I calculated the density and density of states near the Fermi level of 19 crystals that contain boron with AM05 in VASP, and the table below lists the results.

<table>
<tr><th>crystal</th><th>structure</th><th>density (g/cm³)</th><th>DOS within 0.2 eV of the Fermi level (states/eV per atom)</th></tr>
<tr><td>BSi2N</td><td>Pmm2</td><td>3.11</td><td>0.18</td></tr>
<tr><td>AlB2</td><td>P6/mmm</td><td>3.19</td><td>0.12</td></tr>
<tr><td>YPd2B2C</td><td>I4/mmm</td><td>7.51</td><td>0.45</td></tr>
<tr><td>B2AsN</td><td>R3m</td><td>4.75</td><td>0.06</td></tr>
<tr><td>YNi2B2C</td><td>I4/mmm</td><td>6.31</td><td>0.46</td></tr>
<tr><td>Sc2BC2</td><td>I4/mmm</td><td>3.59</td><td>0.36</td></tr>
<tr><td>Ta3B2</td><td>P4/mbm</td><td>15.18</td><td>0.26</td></tr>
<tr><td>Cd3Pb3B2C2</td><td>P-6m2</td><td>8.77</td><td>0.40</td></tr>
<tr><td>VCrB7C</td><td>Pm</td><td>4.38</td><td>0.11</td></tr>
<tr><td>Mo3B2</td><td>P4/mbm</td><td>9.24</td><td>0.48</td></tr>
<tr><td>NbVBC</td><td>P3m1</td><td>6.76</td><td>0.45</td></tr>
<tr><td>InBAs2</td><td>R3m</td><td>5.58</td><td>0.12</td></tr>
<tr><td>CoNiB2</td><td>P4/mmm</td><td>7.65</td><td>0.50</td></tr>
<tr><td>In3BP2N2</td><td>P-4m2</td><td>5.57</td><td>0.12</td></tr>
<tr><td>InBSb2</td><td>R3m</td><td>5.96</td><td>0.22</td></tr>
<tr><td>Ni2B</td><td>I4/mcm</td><td>8.40</td><td>0.60</td></tr>
<tr><td>Cd3Si3B2C2</td><td>P-6m2</td><td>5.45</td><td>0.24</td></tr>
<tr><td>Co2MoB4</td><td>Immm</td><td>7.63</td><td>0.26</td></tr>
<tr><td>V3B2</td><td>P4/mbm</td><td>6.02</td><td>0.37</td></tr>
</table>

Crystals with a higher density of states near the Fermi level mostly have a higher density as well, though not in every case. I note YNi2B2C as an exception. Against Ta3B2, it has the higher density of states near the Fermi level (0.46 states/eV per atom against 0.26 states/eV per atom), while its density is lower (6.31 g/cm³ against 15.18 g/cm³). The same kind of break shows up for Sc2BC2 and InBAs2. With 0.36 states/eV per atom, Sc2BC2 has a higher density of states near the Fermi level than InBAs2 with 0.12 states/eV per atom, but Sc2BC2 ends up with the lower density, 3.59 g/cm³ versus 5.58 g/cm³. Ni2B has the highest density of states near the Fermi level in the table (0.60 states/eV per atom), and B2AsN has the lowest density of states near the Fermi level (0.06 states/eV per atom).

I should keep in mind that some of these crystals are only hypothetical. The calculations say nothing about whether they can be made.